For 8 crystals that contain sulfur, the table lists the band gap and formation energy as computed with revTPSS. I ran all calculations in VASP 6.6.1.

| crystal | band gap (eV) | formation energy (eV/atom) |
|---|---|---|
| LaScB2S6 (R-3) | 2.1 | -1.17 |
| SnPbSeS (P3m1) | 0.0 | -0.45 |
| Na3SbS4 (I-43m) | 2.1 | -0.84 |
| PtGeTeS (R3m) | 0.0 | -0.03 |
| Zn2Hg2PbS5 (Imm2) | 1.1 | -0.36 |
| NaLiS2 (P6_3/mmc) | 1.1 | -0.95 |
| In2CdS4 (spinel) | 1.4 | -0.62 |
| GeSnTeS (R3m) | 0.2 | -0.27 |

At the upper end of the formation energy values lies PtGeTeS with -0.03 eV/atom. At the lower end lies LaScB2S6 with -1.17 eV/atom. Across the table, the formation energy and the band gap broadly move in opposite directions. An exception: In2CdS4 has a higher formation energy than NaLiS2 (-0.62 eV/atom against -0.95 eV/atom), yet its band gap of 1.4 eV is larger than the 1.1 eV of NaLiS2. The calculations say nothing about whether each of these crystals can be produced, and some have so far only been described on paper.